The values of density, lattice parameter a and band gap shown here for 12 crystals of space group P3 were obtained from calculations with PBE, run in Quantum ESPRESSO. The mean atomic mass is not a result of the calculations, but follows directly from the chemical formula. With PBE, calculated band gaps tend to be smaller than measured values. It is worth remembering that PBE usually overestimates volumes slightly, and the densities therefore come out slightly low.

```
crystal	density (g/cm³)	a (Å)	mean atomic mass (u)	band gap (eV)
TiSi3O8	2.01	5.2654	21.68	4.23
ZrTiSi2O8	2.25	5.3455	26.94	4.14
Si3CO8	2.29	4.7499	18.69	5.63
Si3SnO8	2.55	5.2363	27.58	3.34
LiMoP2O8	2.56	4.9972	24.40	0.00
Si3C	2.68	5.9937	24.07	0.35
Si9SnC2	3.14	6.3221	32.96	0.63
Si3Sn	3.54	7.0188	50.74	0.34
LiAgI2O6	4.55	5.7417	46.46	2.12
TiWCN	9.80	5.1484	64.43	0.00
Pd6SiGe2	9.86	6.6836	90.21	0.00
Ta3NbV2N6	10.43	5.1422	68.47	0.00
```

- Although the density of Si3SnO8 (2.55 g/cm³) is close to that of LiMoP2O8 (2.56 g/cm³), the two differ noticeably in band gap, with 3.34 eV against 0.00 eV.
- On the whole, density and band gap move in opposite directions here: where the density is higher, the band gap is mostly smaller.
- A departure from this pattern is seen for LiAgI2O6 and LiMoP2O8. Their densities are 4.55 g/cm³ and 2.56 g/cm³, so LiAgI2O6 has the higher density, but the band gaps are 2.12 eV and 0.00 eV, so the band gap of LiAgI2O6 is larger.
- The 6 crystals that contain oxygen have a mean band gap of 3.24 eV, compared with 0.22 eV for the others.